### Films that contain cobalt: calculated density of states near the Fermi level and maximum atomic spin moment

The density of states near the Fermi level and maximum atomic spin moment shown here for 9 films that contain cobalt were not measured but calculated, with PBE as implemented in FLEUR. These calculations were performed on structures relaxed in advance with PBEsol.

| crystal | crystal structure | film | DOS within 0.2 eV of the Fermi level (states/eV per atom) | max. spin moment of an atom (μB) |
|---|---|---|---|---|
| Fe3Co5Ag2(110) | – | 10 Å, Ag at the surface | 0.77 | 2.70 |
| Co4CuPd(110) | – | 7 Å, Cu at the surface | 0.91 | 1.89 |
| AlFe2Co(110) | – | 8 Å, Al at the surface | 0.93 | 2.53 |
| Al2CoCu(110) | P4/mmm | 4.0 Å | 0.65 | 0.65 |
| Co2Pd7(311) | – | 10 Å, Co at the surface | 1.40 | 2.15 |
| AlFeCo2(110) | – | 8 Å, Al at the surface | 0.61 | 2.64 |
| CoCu(0001) | – | 8 Å, Cu at the surface | 0.53 | 1.61 |
| Co3Cu2(0001) | – | 10 Å, Cu at the surface | 0.80 | 1.67 |
| FeCo2(0001) | P-3m1 | 12.1 Å | 1.27 | 2.37 |

The values in the table gave no indication that the density of states near the Fermi level depended on the maximum atomic spin moment in a systematic way. The maximum atomic spin moment was largest for Fe3Co5Ag2(110), at 2.70 μB, and smallest for Al2CoCu(110), at 0.65 μB.